The table below lists the density of states near the Fermi level and formation energy of 8 crystals that contain nickel, calculated with PBEsol in Quantum ESPRESSO 7.5. The mean atomic mass column is derived from the formula of each crystal, not calculated.

<table>
<tr><th>crystal</th><th>structure</th><th>DOS within 0.2 eV of the Fermi level (states/eV per atom)</th><th>formation energy (eV/atom)</th><th>mean atomic mass (u)</th></tr>
<tr><td>Mn3Ni2Pt3</td><td>P4mm</td><td>1.06</td><td>-0.038</td><td>108.4</td></tr>
<tr><td>CrNi4</td><td>I4/m</td><td>1.23</td><td>-0.021</td><td>57.4</td></tr>
<tr><td>Ni4W</td><td>I4/m</td><td>0.91</td><td>-0.124</td><td>83.7</td></tr>
<tr><td>CoNiGe</td><td>P3m1</td><td>0.77</td><td>-0.231</td><td>63.4</td></tr>
<tr><td>NiCu2Sn</td><td>Pmn2_1</td><td>0.44</td><td>-0.088</td><td>76.1</td></tr>
<tr><td>V2GaNiN</td><td>P4/mmm</td><td>0.57</td><td>-0.623</td><td>48.9</td></tr>
<tr><td>NiPd</td><td>R-3m</td><td>1.58</td><td>0.072</td><td>82.6</td></tr>
<tr><td>CoNiSe4</td><td>P2/m</td><td>0.61</td><td>-0.328</td><td>72.3</td></tr>
</table>

At one end of the density of states near the Fermi level range stands NiPd with 1.58 states/eV per atom. At the other end stands NiCu2Sn with 0.44 states/eV per atom. A higher density of states near the Fermi level mostly goes with a higher formation energy in this table. Compare CoNiGe and NiCu2Sn: the density of states near the Fermi level is 0.77 states/eV per atom for CoNiGe and 0.44 states/eV per atom for NiCu2Sn, so CoNiGe has the higher density of states near the Fermi level. Its formation energy, however, is lower: -0.231 eV/atom against -0.088 eV/atom.